# Computed defect formation energy, maximum shift of a host atom, outward shift of the neighbours and gap between filled and empty levels for point defects in crystals that contain oxygen

All values in the table were calculated with PBEsol using the unnamed plane-wave code. They cover the defect formation energy, maximum shift of a host atom, outward shift of the neighbours and gap between filled and empty levels of 8 point defects in crystals that contain oxygen.

```
crystal,crystal structure,defect,defect formation energy (eV),max. shift of a host atom (Å),mean outward shift of neighbours (Å),gap between filled and empty levels (eV)
Ca3GeO,Imma,"Ca vacancy (11-fold site), cell of 29 atoms",2.1,0.396,0.1,0.00
BaTiO3,P4mm,"Ti vacancy, cell of 39 atoms",14.7,0.227,0.2,0.00
V2CuO6,P-1,"O vacancy (site 3 of 3), cell of 35 atoms",2.6,0.560,0.2,0.00
SnO2,Pbca,"Sn vacancy, cell of 47 atoms",12.2,0.517,0.1,0.00
NaLiTaNbO6,R3,"Nb-on-Na antisite, cell of 40 atoms",3.0,0.292,-0.2,0.13
ZrTi3O8,Pm,"O vacancy (site 2 of 8), cell of 23 atoms",6.2,0.406,-0.1,0.17
MoO3,P2_1/c,"Mo vacancy (site 1 of 2), cell of 31 atoms",10.3,1.470,-0.5,0.76
AlGaO3,R-3,"O vacancy, cell of 39 atoms",5.4,0.494,-0.1,3.12
```

Across the table, the gap between filled and empty levels largely falls as the outward shift of the neighbours rises. The O vacancy in AlGaO3 has a larger outward shift of the neighbours than the Nb-on-Na antisite in NaLiTaNbO6, -0.1 Å against -0.2 Å, but a larger gap between filled and empty levels, 3.12 eV against 0.13 eV. This runs against the trend. Charge state: neutral. Reservoir for exchanged atoms: the pure elements.